Below are mean nearest-neighbour distance and formation energy of 12 crystals that contain nitrogen. None of the values is measured. They were computed in GPAW 26.7.0 with PBE+D3. The formula determines the mean atomic mass. No calculation was involved.

| crystal | structure | mean nearest-neighbour distance (Å) | mean atomic mass (u) | formation energy (eV/atom) |
|---|---|---|---|---|
| Ga3InN4 | P-43m | 2.013 | 48 | -0.3082 |
| MgSnN2 | R3m | 2.053 | 43 | -0.3092 |
| InBPN | R3m | 1.815 | 43 | -0.2075 |
| CdSiN2 | R3m | 1.839 | 42 | -0.1326 |
| AlGaPN | P3m1 | 2.084 | 35 | -0.3793 |
| Al3AsPN | P3m1 | 2.155 | 33 | -0.5042 |
| GaBPN | R3m | 1.776 | 31 | -0.4568 |
| MgGeN2 | R3m | 1.891 | 31 | -0.4390 |
| GaAlN2 | P3m1 | 1.920 | 31 | -0.9363 |
| ZnSiN2 | P3m1 | 1.788 | 30 | -0.4965 |
| AlBPN | R3m | 1.770 | 21 | -0.7884 |
| MgSiN2 | R3m | 1.790 | 20 | -0.8831 |

- The trend is positive. A higher formation energy usually comes with a higher mean atomic mass.
- Not every pair fits. For CdSiN2, the formation energy is -0.1326 eV/atom, higher than the -0.3082 eV/atom of Ga3InN4. Its mean atomic mass of 42 u is lower than the 48 u of Ga3InN4.
- The formation energy spans from -0.9363 eV/atom for GaAlN2 to -0.1326 eV/atom for CdSiN2.